## Mean nearest-neighbour distance, heat capacity at 300 K and Grüneisen parameter calculated for crystals that contain gold

For 7 crystals that contain gold we have calculated the mean nearest-neighbour distance, heat capacity at 300 K and Grüneisen parameter with PBEsol, using Quantum ESPRESSO, and the results are collected in the following table.

\begin{tabular}{lrrrr}
\hline
crystal & structure & mean nearest-neighbour distance (Å) & isobaric heat capacity at 300 K (J/(K·mol of atoms)) & Grüneisen parameter at 300 K \\
\hline
ScAu & CsCl type & 2.90 & 25.3 & 2.279 \\
AuPd & P4/mmm & 2.81 & 25.2 & 2.507 \\
Zr3Au & Pm-3n & 2.80 & 25.1 & 1.672 \\
BaAuSb & P6\_3/mmc & 3.03 & 25.0 & 1.514 \\
Hf2Au & I4/mmm & 2.94 & 25.0 & 1.807 \\
SrAuSb & P6\_3/mmc & 2.96 & 24.9 & 1.411 \\
ScAuO2 & P6\_3/mmc & 2.05 & 20.1 & 0.834 \\
\hline
\end{tabular}

The mean nearest-neighbour distance spans a range from 2.05 Å for ScAuO2 up to 3.03 Å for BaAuSb. In this set of crystals, knowing the heat capacity at 300 K tells us little about the mean nearest-neighbour distance. The two show no clear connection.